For each of the 7 crystals that contain vanadium below, the net spin moment per atom, mean nearest-neighbour distance, degree of spin polarisation near the Fermi level and density were calculated with PBEsol, using the unnamed code.

| crystal | structure | net moment per atom (μB) | mean nearest-neighbour distance (Å) | degree of spin polarisation (%) | density (g/cm³) |
|---|---|---|---|---|---|
| VAu2 | Immm | 0.55 | 2.7476 | 70.08 | 15.5 |
| V2Zn5In | C222 | 0.61 | 2.6643 | 36.81 | 7.5 |
| V2CoNi2Si4 | P3m1 | 0.16 | 2.3240 | 52.84 | 5.5 |
| Nb4VN5 | I4/mmm | 0.10 | 2.1253 | 16.16 | 8.0 |
| VSbO4 | Cmmm | 0.30 | 1.9870 | 82.24 | 5.9 |
| NbVO4 | Imm2 | 0.33 | 1.8567 | 74.08 | 3.3 |
| VBO3 | R-3c | 0.40 | 1.5083 | 100.00 | 4.2 |

The mean nearest-neighbour distance and the density tend to go up and down together across the table. Compare Nb4VN5 and V2Zn5In: the density is higher for Nb4VN5 (8.0 g/cm³ as opposed to 7.5 g/cm³), yet the mean nearest-neighbour distance of Nb4VN5 is smaller, at 2.1253 Å against 2.6643 Å. Of the crystals listed, VAu2 has the highest density (15.5 g/cm³) and NbVO4 the lowest (3.3 g/cm³).